For 11 crystals of space group Pa-3, the effective hole mass, density and band gap were computed with PBEsol in VASP 6.6.1. The table shows them.

| crystal | hole mass (mₑ) | density (g/cm³) | band gap (eV) |
|---|---|---|---|
| ScHO2 | 0.92 | 3.706 | 4.0 |
| ZnN2O6 | 3.40 | 2.988 | 3.4 |
| AlN | 0.76 | 3.400 | 2.2 |
| PtN2 | 0.28 | 13.403 | 1.6 |
| MgSe2 | 0.71 | 4.568 | 1.6 |
| MnN2O6 | 3.58 | 2.661 | 1.3 |
| AlP | 0.30 | 2.581 | 1.1 |
| MgTe2 | 0.60 | 5.414 | 1.0 |
| CdSe2 | 0.37 | 6.211 | 0.6 |
| AlAs | 0.11 | 4.039 | 0.3 |
| CdTe2 | 0.28 | 6.762 | 0.3 |

There is a tendency for the band gap to be larger in crystals whose effective hole mass is larger. MgTe2 and PtN2 go against this. The effective hole mass of MgTe2 is larger (0.60 mₑ against 0.28 mₑ), but its band gap is smaller (1.0 eV against 1.6 eV).

With one element replaced by the next down its group, the effective hole mass falls throughout: AlN 0.76 mₑ, AlP 0.30 mₑ, AlAs 0.11 mₑ. The effective hole mass is largest for MnN2O6 (3.58 mₑ) and smallest for AlAs (0.11 mₑ). For the 3 crystals that contain oxygen, the effective hole mass averages 2.63 mₑ. The remaining crystals average 0.43 mₑ.